## Calculated distance to the site's neighbours and density of states near the Fermi level of point defects in crystals that contain selenium

rVV10 calculations in the unnamed plane-wave code gave the distance to the site's neighbours and density of states near the Fermi level listed here for 16 point defects in crystals that contain selenium.

```
crystal     crystal structure                                                               defect  mean distance to neighbours (Å)  DOS within 0.4 eV of the Fermi level (states/eV per atom)
VSe2                CdI2 type                                           Bi-doped, cell of 27 atoms                           2.9476                                                      0.699
NbSe2                P6_3/mmc                                           Sb-doped, cell of 24 atoms                           2.8136                                                      0.679
TaMnTe2Se2              P-6m2                                           Pb-doped, cell of 24 atoms                           3.0383                                                      0.648
TaSe2                P6_3/mmc                                                               25% Sb                           3.0263                                                      0.632
Hf2Te3Se                 P3m1                                           Bi-doped, cell of 24 atoms                           3.2359                                                      0.506
Pd2Se3S                  P2_1                                                             16.7% Bi                           2.7122                                                      0.448
ZrTiSe4                  P2/m                                                             6.25% Bi                           3.0188                                                      0.433
Hf3WSe8                  Pmm2                                            P-doped, cell of 24 atoms                           2.5490                                                      0.427
VWTe2Se2                P-6m2                                           Sb-doped, cell of 24 atoms                           2.8051                                                      0.424
TiSe2               CdI2 type                                           Hf-doped, cell of 27 atoms                           2.6680                                                      0.372
Mo4Te5Se3                  Pm                                            W-doped, cell of 24 atoms                           2.8018                                                      0.362
HgSnTeSe                   Pm  Al-doped, −1.6% biaxial strain in the (100) plane, cell of 32 atoms                           2.8879                                                      0.336
NbWSe4                  P-6m2                                           Cl-doped, cell of 24 atoms                           2.6099                                                      0.315
PtSe2               CdI2 type                                           Ge-doped, cell of 27 atoms                           2.6219                                                      0.262
AuSe                     C2/m                                            S-doped, cell of 24 atoms                           2.4186                                                      0.195
In3Se4                   R-3m                                            P-doped, cell of 28 atoms                           2.5601                                                      0.171
```

The largest distance to the site's neighbours belongs to Bi-doped Hf2Te3Se (3.2359 Å), the smallest to S-doped AuSe (2.4186 Å). Crystals with a larger distance to the site's neighbours mostly have a higher density of states near the Fermi level as well. Compare Bi-doped Hf2Te3Se and Bi-doped VSe2: the distance to the site's neighbours is 3.2359 Å against 2.9476 Å, so larger for Bi-doped Hf2Te3Se, but the density of states near the Fermi level of Bi-doped Hf2Te3Se, 0.506 states/eV per atom, is lower than the 0.699 states/eV per atom of Bi-doped VSe2. The same holds for Al-doped HgSnTeSe relative to Pd2Se3S with 16.7% Bi: with 2.8879 Å against 2.7122 Å, Al-doped HgSnTeSe has the larger distance to the site's neighbours, and its density of states near the Fermi level is nevertheless lower, at 0.336 states/eV per atom against 0.448 states/eV per atom. Similar in distance to the site's neighbours, at 2.8136 Å and 2.8018 Å, Sb-doped NbSe2 and W-doped Mo4Te5Se3 differ clearly in density of states near the Fermi level, at 0.679 states/eV per atom and 0.362 states/eV per atom. Mean distance to the site's neighbours: 2.9538 Å for the 5 crystals that contain tellurium, 2.7224 Å for the rest.